The table lists maximum atomic spin moment and density of states near the Fermi level for 17 point defects in crystals that contain manganese, calculated at the LDA level with SIESTA 5.4.2. Before these calculations, all structures had been relaxed with PBEsol.

| crystal | crystal structure | defect | max. spin moment of an atom (μB) | DOS within 0.4 eV of the Fermi level (states/eV per atom) |
|---|---|---|---|---|
| MnInO3 | P6_3/mmc | 12.5% Sn | 3.8 | 0.197 |
| ScMnO3 | P6_3cm | Zr-doped, cell of 30 atoms | 3.4 | 0.243 |
| MnIn2FeO6 | P-6m2 | In vacancy, cell of 29 atoms | 3.2 | 0.290 |
| MnB2 | P6/mmm | Mn vacancy, cell of 23 atoms | 2.0 | 0.359 |
| MnCuO2 | C2/m | Cd-doped, cell of 36 atoms | 3.6 | 0.372 |
| MnGa4 | Im-3m | Sn-doped, cell of 30 atoms | 1.1 | 0.447 |
| Na4MnSN2 | P4/mmm | Na vacancy (10-fold site), cell of 31 atoms | 0.0 | 0.457 |
| VMnO4 | Cmmm | Mn-on-V antisite, cell of 24 atoms | 2.5 | 0.481 |
| CaMg14Mn | Amm2 | C interstitial, cell of 33 atoms | 3.8 | 0.511 |
| MnO2 | rutile | Mn vacancy, cell of 23 atoms | 2.1 | 0.520 |
| Mn6Ni16P7 | Fm-3m | Cl-doped, cell of 29 atoms | 3.3 | 0.549 |
| MnAlGe | P4/nmm | 12.5% Co | 1.8 | 0.590 |
| MnZn | CsCl type | 25% Ni | 2.7 | 0.642 |
| MnGaNi | P6_3/mmc | Cu-doped, cell of 36 atoms | 3.1 | 0.680 |
| MnNiP | P-62m | 11.1% Cu | 2.2 | 0.700 |
| CaMnSi | P4/nmm | 25% Al | 1.9 | 0.816 |
| Mn3Te2Se | P-3m1 | Te-on-Se antisite, cell of 24 atoms | 4.0 | 0.818 |

The density of states near the Fermi level of the Te-on-Se antisite in Mn3Te2Se, 0.818 states/eV per atom, is the highest density of states near the Fermi level listed, while that of MnInO3 with 12.5% Sn, 0.197 states/eV per atom, is the lowest density of states near the Fermi level. Knowing the density of states near the Fermi level of a crystal here says little about its maximum atomic spin moment.

The density of states near the Fermi level barely separates the C interstitial in CaMg14Mn (0.511 states/eV per atom) from the Mn vacancy in MnO2 (0.520 states/eV per atom). The maximum atomic spin moment does: 3.8 μB against 2.1 μB. The 6 crystals that contain oxygen have a mean density of states near the Fermi level of 0.350 states/eV per atom, the others one of 0.597 states/eV per atom.